This table collects our PBE results for the mean nearest-neighbour distance, shear modulus and bulk modulus of 8 crystals that contain zirconium. We run all calculations in the unnamed plane-wave code.

| crystal | structure | mean nearest-neighbour distance (Å) | shear modulus (GPa) | bulk modulus (GPa) |
|---|---|---|---|---|
| ZrZnCu2S4 | I-4 | 2.345 | 18.88 | 71.92 |
| Ba2ZrTiO6 | Amm2 | 2.134 | 77.93 | 122.94 |
| Zr3N4 | Fd-3m | 2.140 | 84.92 | 204.08 |
| ZrTiN2O | Cc | 1.966 | 85.68 | 185.40 |
| LiLaZrTiO6 | P2/m | 2.097 | 93.44 | 154.58 |
| Zr3HfO8 | Immm | 2.109 | 94.66 | 198.51 |
| ZrHfC2 | P4/mmm | 2.340 | 170.96 | 228.73 |
| Zr4C3N | Pm-3m | 2.340 | 174.05 | 231.26 |

In this table, mean nearest-neighbour distance and bulk modulus show no clear relation. The mean nearest-neighbour distance is largest for ZrZnCu2S4, at 2.345 Å, and smallest for ZrTiN2O, at 1.966 Å.